Each of the 9 crystals that contain magnesium in the table was calculated with r2SCAN using VASP, and the columns give their Poisson's ratio, Young's modulus, band gap and bulk modulus.

| crystal | Poisson's ratio | Young's modulus (GPa) | band gap (eV) | bulk modulus (GPa) |
|---|---|---|---|---|
| Mg3CuO4 (Pm-3m) | 0.2354 | 286.4 | 0.0 | 180 |
| Mg2BiSb3O12 (Cmm2) | 0.2683 | 246.5 | 1.1 | 177 |
| Sr3MgO4 (Pm-3m) | 0.2325 | 163.6 | 2.7 | 102 |
| Mg2InCuS4 (I-42m) | 0.3430 | 62.3 | 1.6 | 66 |
| Mg3HgSeS3 (P3m1) | 0.3545 | 49.5 | 1.3 | 57 |
| Mg4Te3S (Cm) | 0.3403 | 39.5 | 2.5 | 41 |
| Mg3HgTe4 (P-43m) | 0.3405 | 36.6 | 1.5 | 38 |
| Mg4AsBr4Cl (P-6) | 0.3468 | 29.9 | 2.5 | 33 |
| KMg4As2P (P4/mmm) | 0.3187 | 33.4 | 1.5 | 31 |

The bulk modulus ranges from 31 GPa for KMg4As2P to 180 GPa for Mg3CuO4. The Young's modulus and the bulk modulus go roughly hand in hand: a higher Young's modulus usually comes with a higher bulk modulus. KMg4As2P and Mg4AsBr4Cl go against this trend. KMg4As2P has the higher Young's modulus of the two (33.4 GPa against 29.9 GPa), yet its bulk modulus, 31 GPa, is lower than that of Mg4AsBr4Cl, 33 GPa. Averaged over the 3 crystals that contain oxygen, the bulk modulus is 153 GPa. For the remaining crystals the mean is 44 GPa.